# Calculated minimum direct gap and density for crystals that contain sulfur

The values of minimum direct gap and density below were calculated, not measured. They cover 14 crystals that contain sulfur and were obtained with PBEsol in GPAW.

\begin{tabular}{lrrr}
\hline
crystal & structure & minimum direct gap (eV) & density (g/cm³) \\
\hline
InS & Pnnm & 1.5 & 5.32 \\
HfTiS4 & Pc & 0.6 & 5.45 \\
MgS2 & R-3m & 1.0 & 2.41 \\
LiLu4ScS8 & F-43m & 1.9 & 5.21 \\
Na6HS2Cl & C2 & 2.7 & 1.56 \\
BiSbS3 & Cc & 0.9 & 5.91 \\
Zn3Te2S & I-4m2 & 1.0 & 5.41 \\
Ge6TeSe3S2 & P1 & 0.2 & 5.47 \\
Ag3PS3 & R3c & 1.5 & 5.32 \\
Zn2Pb2Se3S & Pm & 0.9 & 6.57 \\
KLiS & P6\_3/mmc & 2.8 & 1.94 \\
AgBiSeS & P2\_1/m & 0.9 & 7.90 \\
K2S & antifluorite & 2.6 & 1.87 \\
BaHfSO2 & P4/mmm & 2.3 & 7.06 \\
\hline
\end{tabular}

As a tendency, a higher density goes with a smaller minimum direct gap. BaHfSO2 and MgS2 go against the tendency. The density is higher for BaHfSO2, at 7.06 g/cm³ against 2.41 g/cm³. Its minimum direct gap is still larger, at 2.3 eV against 1.0 eV. The mean density is 6.65 g/cm³ among the 3 crystals that contain selenium. It is 4.31 g/cm³ among the others. AgBiSeS has the highest density in the table, at 7.90 g/cm³. Na6HS2Cl has the lowest, at 1.56 g/cm³.